Listed below are the formation energy and density of 15 crystals of four elements, as calculated using PBE and the VASP 6.6.1 code.

| crystal | formation energy (eV/atom) | density (g/cm³) |
|---|---|---|
| MgAg2SiS4 (Pmn2_1) | -0.6543 | 3.731 |
| Cu6AsPS8 (Pm) | -0.2383 | 4.248 |
| Si2Ge2SnC (Cm) | 0.2961 | 4.766 |
| ScAl2InN4 (R-3m) | -0.9031 | 5.407 |
| YScInN3 (I4mm) | -1.0592 | 6.092 |
| Ba2TiRuO6 (C2/m) | -2.2893 | 6.364 |
| ZrGe2SnO8 (P-1) | -1.9382 | 6.444 |
| BaYAg2O5 (P4/mmm) | -1.5547 | 6.489 |
| LuCrFeO4 (R3m) | -2.1993 | 6.700 |
| CrFeNi2P2 (P-62m) | -0.4964 | 7.063 |
| AlCo2Ag2Sb (P3m1) | 0.1067 | 8.039 |
| InPd2BiSb2 (R3m) | -0.3006 | 8.813 |
| ZrHfAsC (P4/mmm) | -0.5615 | 8.886 |
| Zr2Hf2NbN5 (I4/mmm) | -1.6140 | 9.982 |
| ZrHf2NbN4 (P2/m) | -1.5865 | 10.704 |

No clear relation between the formation energy and the density is apparent in these data. Those 4 crystals that contain oxygen show a mean formation energy of -1.9954 eV/atom, whereas the others show -0.6374 eV/atom. The highest formation energy in the table is that of Si2Ge2SnC, at 0.2961 eV/atom, whereas Ba2TiRuO6, at -2.2893 eV/atom, has the lowest.

Volumes obtained with PBE tend to exceed measured ones slightly, so the corresponding densities are expected to be somewhat low.